Below are the minimum direct gaps of 7 crystals of space group R3, as calculated using r2SCAN in GPAW 26.7.0. Structural relaxation was carried out separately, with PBEsol, prior to these calculations. Mean atomic mass is included for reference. It is set by the formula and is not a calculated quantity.

| crystal | minimum direct gap (eV) | mean atomic mass (u) |
|---|---|---|
| TiCdSb2S6 | 1.06 | 59.6 |
| AlIn2N3 | 1.01 | 49.8 |
| MgZnSn2O6 | 2.78 | 42.3 |
| AlInO3 | 3.23 | 38.0 |
| MgZnGe2O6 | 3.77 | 33.1 |
| MgZnSi2O6 | 5.56 | 24.2 |
| ScAl5N6 | 4.63 | 22.0 |

There is a general tendency for the mean atomic mass to be lower where the minimum direct gap is larger. Compare TiCdSb2S6 with AlIn2N3: minimum direct gap 1.06 eV against 1.01 eV, mean atomic mass 59.6 u against 49.8 u. Here the larger minimum direct gap comes with a higher mean atomic mass, contrary to the tendency.